# Overview of the band gap and mean nearest-neighbour distance of crystals that contain nitrogen

The following table contains calculated band gap and mean nearest-neighbour distance for 10 crystals that contain nitrogen. The calculations were done with r2SCAN in GPAW 26.7.0.

```
crystal     structure  band gap (eV)  mean nearest-neighbour distance (Å)
TiMoN2       P6_3/mmc          0.000                                 2.15
Ti4AlInN2       P-3m1          0.000                                 2.29
WMo2N3          P-3m1          0.000                                 2.17
Hf2Al3C2N3       Imm2          0.492                                 2.12
Li7Au2N3         R-3m          0.528                                 2.05
NaNbN2           R-3m          1.339                                 2.20
Li3N           P6/mmm          1.402                                 2.02
GaAlN2         P4/mmm          1.686                                 2.07
GaAl3N4         Pm-3m          2.483                                 2.05
NaN3             C2/m          4.535                                 1.49
```

There is a general tendency for the mean nearest-neighbour distance to be smaller when the band gap is larger. For NaNbN2 and TiMoN2, the trend is reversed: NaNbN2 has the larger band gap of the two (1.339 eV and 0.000 eV), but the mean nearest-neighbour distance of NaNbN2 (2.20 Å) is larger than that of TiMoN2 (2.15 Å).